Table of mean nearest-neighbour distance, density, effective hole mass and band gap, crystals of space group Imm2

This table holds mean nearest-neighbour distance, density, effective hole mass and band gap for 6 crystals of space group Imm2, all calculated in GPAW 26.7.0 at the PBE level.

```
crystal    mean nearest-neighbour distance (Å)  density (g/cm³)  hole mass (mₑ)  band gap (eV)
HfTiPb2O6                                2.050            8.880           0.553            2.4
B3P2N                                    1.726            3.091           0.290            0.7
MgZn2Te3                                 2.692            4.807           0.254            1.5
Al3SbAsP                                 2.490            3.468           0.236            1.1
Zn4HgTe5                                 2.688            5.959           0.145            0.6
SiGe2                                    2.439            4.231           0.089            0.5
```

HfTiPb2O6 has the largest band gap, 2.4 eV. SiGe2 has the smallest, 0.5 eV. The table shows a tendency for band gap to follow effective hole mass. Crystals with a larger effective hole mass mostly have a larger band gap. Compare B3P2N and MgZn2Te3: effective hole mass is 0.290 mₑ and 0.254 mₑ, band gap is 0.7 eV and 1.5 eV. So B3P2N has the larger effective hole mass but the smaller band gap.